## Table of gap between filled and empty levels and defect formation energy for point defects in crystals that contain sulfur

The table below gives gap between filled and empty levels and defect formation energy for 13 point defects in crystals that contain sulfur, all calculated with r2SCAN+D3(BJ) using VASP 6.6.1.

```
crystal    crystal structure                                              defect  gap between filled and empty levels (eV)  defect formation energy (eV)
Mo4Se5S3                P3m1                    S interstitial, cell of 37 atoms                                     0.026                          1.42
WMo3S8                  Pmm2           S vacancy (site 1 of 4), cell of 23 atoms                                     0.455                          3.50
W4TeS7                  P3m1           W vacancy (site 3 of 4), cell of 35 atoms                                     0.000                          6.47
In6Se5S                   Cm          In vacancy (site 2 of 6), cell of 35 atoms                                     0.000                          2.86
W2TeSe2S                P3m1          Se vacancy (site 1 of 2), cell of 23 atoms                                     0.515                          3.20
Sn2SeS3                   Cm    S-on-Se antisite (site 2 of 2), cell of 24 atoms                                     1.454                         -0.25
W3MoSe5S3               P3m1           S vacancy (site 2 of 3), cell of 35 atoms                                     0.099                          3.83
Zr3Se4S2               P-3m1  Se-on-Zr antisite (next to 6 Se), cell of 36 atoms                                     0.742                          5.69
Hf3TiS8                 P2/m           S vacancy (site 1 of 3), cell of 23 atoms                                     0.056                          3.47
TiSnSeS3                P3m1   Ti-on-Sn antisite (next to 6 S), cell of 36 atoms                                     0.000                         -2.42
WMoS4                   Pmma                   Cu interstitial, cell of 25 atoms                                     0.000                          1.53
ZnIn2S4                  R3m   Zn-on-In antisite (4-fold site), cell of 28 atoms                                     0.000                          0.09
BiSI                    Pnma                        Bi vacancy, cell of 23 atoms                                     0.421                          3.31
```

The highest defect formation energy in the table belongs to the W vacancy in W4TeS7 (6.47 eV), the lowest to the Ti-on-Sn antisite in TiSnSeS3 (-2.42 eV). Defect formation energy does not follow gap between filled and empty levels in any obvious way in these data.

All defects here are neutral. Their energies refer to exchanging atoms with the pure elements.